Computed change in volume per atom and substitution energy for a set of point defects in crystals that contain gallium

For 9 point defects in crystals that contain gallium, the change in volume per atom and substitution energy given below were obtained from PET-OMAD-S+D3(BJ) calculations performed with UPET 0.3.1.

```
crystal        crystal structure                                                                 defect  change in volume (%)  substitution energy (eV)
Y2AlGaN4                    P2/m                                             Ti-doped, cell of 32 atoms                 -0.13                     -3.11
ZnGaNO                    Pca2_1                                             Ti-doped, cell of 32 atoms                  0.51                     -1.72
Ga3InCu4O8                  P2/m                                             Si-doped, cell of 32 atoms                 -1.48                     -0.94
Al3Ga2InAs3P3                 Cm                                              S-doped, cell of 36 atoms                  0.04                     -0.74
GaInP2                       R3m                                             Si-doped, cell of 28 atoms                  0.54                      1.04
GaBAs2                       R3m                                             Cd-doped, cell of 28 atoms                  0.84                      1.35
GaIn2AsP2                   P3m1                                             Pb-doped, cell of 24 atoms                  2.83                      1.42
GaP                     wurtzite  Cd-doped, −0.75% biaxial strain in the (0001) plane, cell of 36 atoms                  0.69                      1.44
Ga3As2P                     P3m1                                             Sn-doped, cell of 24 atoms                  3.05                      1.64
```

The data suggest that the substitution energy is generally higher in crystals whose change in volume per atom is larger. An exception is Ti-doped Y2AlGaN4: its change in volume per atom (-0.13 %) is larger than that of Si-doped Ga3InCu4O8 (-1.48 %), yet its substitution energy (-3.11 eV) is lower than that of Si-doped Ga3InCu4O8 (-0.94 eV). Averaged over the 5 crystals that contain phosphorus, the substitution energy is 0.96 eV, and over the others -1.10 eV. The energies of the neutral defects studied here correspond to the exchange of atoms with the pure elements.